Table of calculated net spin moments per atom for crystals of space group R-3m

For 13 crystals of space group R-3m, the net spin moments per atom were calculated with PBE using CP2K. The results are collected in the following table. All calculations were performed on structures that had been relaxed beforehand with PBEsol. The mean atomic mass requires no calculation of the crystal, as it is fixed by the chemical formula.

| crystal | net moment per atom (μB) | mean atomic mass (u) |
|---|---|---|
| FePt | 1.583 | 125.46 |
| MnTe | 0.000 | 91.27 |
| Fe3Pt | 2.112 | 90.65 |
| In2FeCu4W | 0.000 | 90.44 |
| In2FeCu4Mo | 0.000 | 79.45 |
| Cu5Ru | 0.000 | 69.80 |
| CoCu | 0.808 | 61.24 |
| Ba3Mn2S8 | 0.308 | 59.87 |
| CsMnCl3 | 1.000 | 58.84 |
| MnS | 0.000 | 43.50 |
| Fe2NF | 0.787 | 36.17 |
| CaMn4O8 | 0.769 | 29.83 |
| LiMn4O8 | 0.846 | 27.28 |

No clear relation between the net spin moment per atom and the mean atomic mass can be seen in this table.